This page gives calculated Fermi velocity, lattice parameter c and volume per atom for 6 crystals of space group P4mm that contain ruthenium. The calculations were done in the unnamed code at the r2SCAN+D3(BJ) level.

```
crystal	mean Fermi velocity (×10⁵ m/s)	c (Å)	volume per atom (Å³)
CuRuMo2	2.738	5.59	14.00
Ti2CuRu	2.869	5.72	14.10
NbGaRhRu	4.092	6.40	14.46
Ta2CuRu	4.267	5.93	15.12
NbAlRhRu	4.380	6.42	14.35
NbCuRhRu	4.515	5.66	14.02
```

The volume per atom ranges from 14.00 Å³ for CuRuMo2 up to 15.12 Å³ for Ta2CuRu. There is a rough trend that the lattice parameter c is larger where the volume per atom is larger. Ta2CuRu and NbAlRhRu go the other way. Although the volume per atom of Ta2CuRu (15.12 Å³) is larger than that of NbAlRhRu (14.35 Å³), the lattice parameter c of Ta2CuRu (5.93 Å) is smaller than that of NbAlRhRu (6.42 Å).